This table covers 8 films with (11-20) faces. Their work function and density of states near the Fermi level were calculated in SIESTA at the LDA level. Structural relaxation was done separately, with PBE.

\begin{tabular}{lrrrr}
\hline
crystal & crystal structure & film & work function (eV) & DOS within 0.2 eV of the Fermi level (states/eV per atom) \\
\hline
PdPt(11-20) & R-3m & 9.8 Å & 5.264 & 2.052 \\
Si3C(11-20) & R3m & 6.8 Å & 4.814 & 0.284 \\
CuAuSn2(11-20) & P-3m1 & 8.6 Å & 4.578 & 0.436 \\
FePd(11-20) & R-3m & 9.5 Å & 4.454 & 0.930 \\
AlCu(11-20) & R-3m & 9.7 Å & 4.314 & 0.392 \\
TaNbN2(11-20) & P-6m2 & 4.4 Å & 3.846 & 0.836 \\
ZrMoN2(11-20) & P-6m2 & 7.5 Å & 3.635 & 0.722 \\
Zr3NbC4(11-20) & R-3m & 4.9 Å & 3.560 & 0.468 \\
\hline
\end{tabular}

Of all entries, PdPt(11-20) has the highest density of states near the Fermi level, at 2.052 states/eV per atom, and Si3C(11-20) the lowest, at 0.284 states/eV per atom. Comparing density of states near the Fermi level with work function across the table reveals no clear pattern.